## Fermi velocity, product of resistivity and mean free path and Drude plasma energy of crystals of two elements

The table gives the Fermi velocity, product of resistivity and mean free path and Drude plasma energy calculated for 10 crystals of two elements. The calculations were performed with SIESTA at the PBE level. Prior to these calculations, all structures were relaxed at the PBEsol level.

| crystal | mean Fermi velocity (×10⁵ m/s) | resistivity × mean free path (×10⁻¹⁶ Ω m²) | Drude plasma energy (eV) |
|---|---|---|---|
| CaSi2 (R-3m) | 4.144 | 39.82 | 2.402 |
| NaHg2 (P6/mmm) | 9.794 | 12.57 | 6.918 |
| Ti2C (R-3m) | 2.979 | 12.42 | 3.668 |
| LuAg (CsCl type) | 6.240 | 12.04 | 5.338 |
| LuHg (CsCl type) | 5.075 | 12.00 | 5.077 |
| LuAu (CsCl type) | 7.187 | 11.46 | 5.889 |
| AlCu (P3m1) | 7.759 | 10.09 | 6.939 |
| LiZn (Fd-3m) | 10.301 | 8.33 | 8.014 |
| CuRh (P3m1) | 3.412 | 7.20 | 5.790 |
| WMo (CsCl type) | 6.483 | 6.96 | 7.637 |

On the whole, crystals with a higher Drude plasma energy are found to have a higher Fermi velocity. This tendency does not hold for CuRh and LuHg. Although CuRh has the higher Drude plasma energy of the two (5.790 eV against 5.077 eV), its Fermi velocity, 3.412 ×10⁵ m/s, is lower than that of LuHg, 5.075 ×10⁵ m/s. The Drude plasma energy of LuAu and CuRh is almost the same (5.889 eV and 5.790 eV), but their Fermi velocity differs clearly (7.187 ×10⁵ m/s and 3.412 ×10⁵ m/s).